## Work function and density of states near the Fermi level of sheets that contain sulfur

This table covers 20 sheets that contain sulfur. For each crystal it gives the work function and density of states near the Fermi level. The values come from calculations with r2SCAN in GPAW 26.7.0. These calculations start from structures relaxed with PBEsol.

```
crystal	work function (eV)	DOS within 0.2 eV of the Fermi level (states/eV per atom)
TiMoS4	6.27	0.486
HfWS4	6.18	0.469
NbMoS4	6.17	0.433
NbWS4	6.05	0.410
TaWS4	5.97	0.371
TiMo2S6	5.91	0.198
LiTa2S4	5.89	0.332
CuBi2S4	5.86	0.519
Nb2Se3S	5.77	0.727
Ta2AgS4	5.77	0.315
ReSnS4	5.73	0.574
NbSnS4	5.71	0.429
ZrWS4	5.41	0.495
TaSnSe2S2	5.28	0.358
Pt2WS6	5.08	0.600
TaNbSe2S2	5.08	0.474
TaSnTe2S2	4.98	0.310
FeS	4.90	0.451
TiTaTe2S2	4.75	0.547
HfTaTe2S2	4.70	0.485
```

The density of states near the Fermi level ranges from 0.198 states/eV per atom for TiMo2S6 to 0.727 states/eV per atom for Nb2Se3S. Compare the work function with the density of states near the Fermi level. No clear pattern appears. The work function of Nb2Se3S is 5.77 eV, close to the 5.71 eV of NbSnS4. Yet the density of states near the Fermi level of Nb2Se3S is 0.727 states/eV per atom, while that of NbSnS4 is 0.429 states/eV per atom.